**Calculated bulk modulus, volume per atom and longitudinal speed of sound of crystals of three elements**

Calculations with MACE-MPA-0+D3(BJ), run in MACE 0.3.16, provide the bulk modulus, volume per atom and longitudinal speed of sound of the 11 crystals of three elements listed below.

<table>
<tr><th>crystal</th><th>structure</th><th>bulk modulus (GPa)</th><th>volume per atom (Å³)</th><th>longitudinal speed of sound (km/s)</th></tr>
<tr><td>ZnHg4Te5</td><td>I-4m2</td><td>41.27</td><td>33.9</td><td>2.8</td></tr>
<tr><td>GaIn4As5</td><td>R3m</td><td>57.71</td><td>27.6</td><td>4.0</td></tr>
<tr><td>Zn3CdO4</td><td>R3m</td><td>119.69</td><td>13.1</td><td>5.2</td></tr>
<tr><td>ZrSiTe</td><td>P4/nmm</td><td>106.45</td><td>20.4</td><td>5.6</td></tr>
<tr><td>Cd2P2O7</td><td>C2/m</td><td>104.98</td><td>12.7</td><td>5.8</td></tr>
<tr><td>SrSnO3</td><td>cubic perovskite</td><td>147.72</td><td>13.6</td><td>6.6</td></tr>
<tr><td>HfGeO4</td><td>Cmmm</td><td>202.38</td><td>11.0</td><td>6.6</td></tr>
<tr><td>GaAlP2</td><td>Pmn2_1</td><td>92.47</td><td>20.3</td><td>6.7</td></tr>
<tr><td>Sc3TaO7</td><td>Cmmm</td><td>179.08</td><td>11.8</td><td>7.4</td></tr>
<tr><td>Al5In3O12</td><td>P1</td><td>203.36</td><td>9.6</td><td>7.7</td></tr>
<tr><td>NaPO3</td><td>R-3c</td><td>241.75</td><td>8.2</td><td>9.7</td></tr>
</table>

As a rule, those crystals whose bulk modulus is higher have a volume per atom that is smaller. Not every crystal fits. SrSnO3 has a higher bulk modulus than Cd2P2O7 (147.72 GPa against 104.98 GPa), but a larger volume per atom (13.6 Å³ against 12.7 Å³).

Splitting the table into the 7 crystals that contain oxygen and the remainder gives mean volumes per atom of 11.4 Å³ and 25.6 Å³, respectively. Among the crystals in the table, ZnHg4Te5 has the largest volume per atom, at 33.9 Å³, while NaPO3 has the smallest, at 8.2 Å³.